# Crystals of space group I4/mmm: transverse speed of sound and density

Calculations with PET-OMat-S in UPET give the transverse speed of sound and density of the 12 crystals of space group I4/mmm listed in the table below.

| crystal | transverse speed of sound (km/s) | density (g/cm³) |
|---|---|---|
| Fe4Co3Ni | 2.3 | 8.30 |
| Cr2Al | 4.2 | 5.64 |
| Fe2Ni5Pd | 3.1 | 9.08 |
| FeCo8Se6S2 | 2.6 | 6.67 |
| NiIr2Si6 | 2.2 | 7.60 |
| TiCo2Si2 | 3.6 | 5.73 |
| TiMn2Ga5 | 2.9 | 7.18 |
| VCo2Si2 | 3.2 | 5.97 |
| Ba2CaN2 | 2.1 | 4.25 |
| ZrBe12 | 6.6 | 2.81 |
| Hf2Nb2CrN5 | 3.2 | 10.06 |
| Li3BrCl2 | 2.6 | 2.58 |

- The density spans a range from 2.58 g/cm³ for Li3BrCl2 up to 10.06 g/cm³ for Hf2Nb2CrN5.
- For the crystals at hand, the density does not follow the transverse speed of sound in any recognisable way.
- Among the 3 crystals that contain nickel, the mean density is 8.33 g/cm³. The remaining crystals have a mean of 5.65 g/cm³.